**Results for crystals of three elements: shear modulus and bulk modulus**

The table below contains 8 crystals of three elements, together with their shear modulus and bulk modulus as calculated in VASP 6.6.1 with PBE.

| crystal | structure | shear modulus (GPa) | bulk modulus (GPa) |
|---|---|---|---|
| SrNbO3 | cubic perovskite | 83.99 | 174 |
| Zr2CuOs | P4/mmm | 58.29 | 154 |
| ScInO3 | cubic perovskite | 38.26 | 124 |
| Ge2N2O | Cmc2_1 | 60.04 | 80 |
| AlInS3 | P6_3/mmc | 32.00 | 78 |
| ScSn3As4 | Pm-3m | 39.06 | 70 |
| CdHgS2 | P3m1 | 16.28 | 52 |
| KCuO | P4/mmm | 23.69 | 43 |

The bulk modulus is highest for SrNbO3, at 174 GPa, and lowest for KCuO, at 43 GPa. The bulk modulus broadly follows the shear modulus: where the shear modulus is higher, the bulk modulus is mostly higher too. The tendency does not hold for every pair. For Ge2N2O, the shear modulus is higher than for Zr2CuOs (60.04 GPa and 58.29 GPa), but the bulk modulus is lower (80 GPa and 154 GPa).